Computed density and volume per atom for crystals that contain indium

Using SCAN in VASP, we calculated the density and volume per atom of 8 crystals that contain indium, and the results are collected in the table below. The mean atomic mass needs no calculation of this kind, as it follows from the formula alone.

\begin{tabular}{lrrrr}
\hline
crystal & structure & density (g/cm³) & mean atomic mass (u) & volume per atom (Å³) \\
\hline
Al2In4B2Sb3As5 & Amm2 & 5.33 & 80 & 24.83 \\
In2TeS2 & C2 & 5.49 & 84 & 25.48 \\
Al3Ga2InP6 & Cm & 3.41 & 43 & 21.16 \\
GaIn2As3 & I-4m2 & 5.51 & 87 & 26.32 \\
Ga2InN3 & Cm & 6.45 & 49 & 12.71 \\
In2Si & antifluorite & 5.71 & 86 & 24.99 \\
In5Sb3As2 & I-4m2 & 5.63 & 109 & 32.13 \\
InN & zinc blende & 6.88 & 64 & 15.56 \\
\hline
\end{tabular}

No crystal in the table has a volume per atom above that of In5Sb3As2, which comes to 32.13 Å³, and none falls below that of Ga2InN3, at 12.71 Å³. The volume per atom and the mean atomic mass move together for most of these crystals, a larger volume per atom generally coming with a higher mean atomic mass.

The trend is not without exceptions. The volume per atom of In2TeS2 is larger than that of In2Si, 25.48 Å³ compared with 24.99 Å³, but the mean atomic mass of In2TeS2 is lower: 84 u against 86 u. Among the 3 crystals that contain arsenic, the mean volume per atom comes to 27.76 Å³, whereas the other crystals average 19.98 Å³.